# Calculated density of states near the Fermi level and distance to the site's neighbours of tin-doped crystals

The density of states near the Fermi level and distance to the site's neighbours of 8 tin-doped crystals have been calculated with r2SCAN, using VASP 6.6.1. The results are collected in the following table.

| crystal | crystal structure | defect | DOS within 0.4 eV of the Fermi level (states/eV per atom) | mean distance to neighbours (Å) |
|---|---|---|---|---|
| GeSb2Te4 | R-3m | Sn-doped, cell of 28 atoms | 0.452 | 3.054 |
| ZrAl2Ga | I4/mmm | Sn-doped, cell of 36 atoms | 0.290 | 2.975 |
| NbAl3 | I4/mmm | Sn-doped, cell of 36 atoms | 0.150 | 2.887 |
| V2AlC | P6_3/mmc | Sn-doped, cell of 32 atoms | 0.563 | 2.836 |
| Ge | Pm-3m | Sn-doped, cell of 32 atoms | 0.439 | 2.803 |
| TiH2 | fluorite | Sn-doped, cell of 48 atoms | 0.460 | 2.579 |
| ZrHfCN | R3m | Sn-doped, cell of 28 atoms | 0.238 | 2.328 |
| LaCoO3 | R-3c | Sn-doped, cell of 40 atoms | 0.173 | 2.037 |

No clear relation between the density of states near the Fermi level and the distance to the site's neighbours is seen in this table. The 3 crystals that contain aluminium have a mean distance to the site's neighbours of 2.899 Å. For the others, the mean is 2.560 Å.